**Calculated maximum zone-centre phonon frequency without LO shift, electron–phonon coupling constant and shear modulus for crystals of space group P4/nmm that contain nitrogen**

Using the unnamed code with PBEsol, we computed the maximum zone-centre phonon frequency without LO shift, electron–phonon coupling constant and shear modulus of 9 crystals of space group P4/nmm that contain nitrogen. The table gives the values.

```
crystal  max. phonon at Γ, no LO shift (cm⁻¹)  electron–phonon coupling λ  shear modulus (GPa)
ZrVN                                    522.9                       0.332                  140
TaVN                                    566.6                       0.378                  166
TiV2N                                   638.4                       0.466                   88
LaMgBN                                 1071.8                       0.499                   57
TiTa2N                                  656.4                       0.508                   73
HfNbN                                   548.8                       0.510                  112
TiMo2N                                  644.7                       0.659                  127
ZrHfN2                                  532.4                       0.699                  166
HfTiN2                                  631.5                       1.018                  173
```

As a tendency, a higher maximum zone-centre phonon frequency without LO shift went with a lower shear modulus in this table. An exception to this was found in HfTiN2 compared with ZrVN: 631.5 cm⁻¹ against 522.9 cm⁻¹ for the maximum zone-centre phonon frequency without LO shift, which is higher for HfTiN2, but 173 GPa against 140 GPa for the shear modulus, which is higher for HfTiN2. LaMgBN came out with the highest maximum zone-centre phonon frequency without LO shift, 1071.8 cm⁻¹, while ZrVN had the lowest maximum zone-centre phonon frequency without LO shift, 522.9 cm⁻¹. A similar maximum zone-centre phonon frequency without LO shift did not mean a similar shear modulus: TiV2N had 638.4 cm⁻¹ and 88 GPa, HfTiN2 had 631.5 cm⁻¹ and 173 GPa.